# Table of formation energy and volume per atom for crystals of space group Cm that contain antimony

Below are the formation energy and volume per atom of 8 crystals of space group Cm that contain antimony. These were computed, not measured. We used PET-OMat-S as run in UPET 0.3.1. The mean atomic mass came from the formula alone, not from the calculations.

```
crystal      mean atomic mass (u)  formation energy (eV/atom)  volume per atom (Å³)
AlB6Sb7                      67.4                      0.3828                19.828
InAlSb2                      96.3                      0.0403                26.124
GaIn4Sb5                    113.8                     -0.1117                35.178
Al2GaIn2Sb5                  96.2                     -0.1222                32.534
AlGa2Sb3                     88.6                     -0.1419                30.090
Ge2Sb2Se5                    87.1                     -0.2158                27.258
Ge2BiSbS5                    70.7                     -0.2346                25.160
Al6SbAs4P                    51.2                     -0.4300                24.076
```

The volume per atom was largest for GaIn4Sb5 (35.178 Å³) and smallest for AlB6Sb7 (19.828 Å³). A larger volume per atom generally went with a higher mean atomic mass. This was a tendency, not a strict rule.

AlGa2Sb3 went against this. Its volume per atom was larger than that of InAlSb2 (30.090 Å³ against 26.124 Å³). Yet its mean atomic mass was lower: 88.6 u against 96.3 u. The mean volume per atom was 32.601 Å³ for the 3 crystals that contain gallium. It was 24.489 Å³ for all other crystals.